**Computed ionisation energy and band gap for sheets that contain sulfur**

Listed below are 16 sheets that contain sulfur with their ionisation energy and band gap, each worked out in GPAW 26.7.0 with HSE06@PBE. All calculations start from crystal structures relaxed with r2SCAN.

| crystal | ionisation energy (eV) | band gap (eV) |
|---|---|---|
| Al3TeSeS | 6.105 | 2.539 |
| Ga3TeSeS | 6.059 | 2.510 |
| PbS | 4.866 | 2.317 |
| ZrHfS4 | 6.995 | 2.199 |
| In3TeSeS | 6.226 | 2.151 |
| Zr4SeS7 | 6.857 | 2.055 |
| Pb8Se5S3 | 4.789 | 1.957 |
| Tl2S | 5.024 | 1.917 |
| ZrPt2Se2S4 | 6.365 | 1.911 |
| Hf2SeS3 | 6.557 | 1.855 |
| ZrSn3S8 | 7.242 | 1.699 |
| ZrHf2Se4S2 | 6.272 | 1.673 |
| Zr3TeSeS4 | 6.287 | 1.629 |
| Zr3PtSeS7 | 6.696 | 1.546 |
| BiSbS3 | 6.293 | 1.424 |
| BiSbTe2S | 5.516 | 1.297 |

The ionisation energy does not follow the band gap in any obvious way across this set of crystals.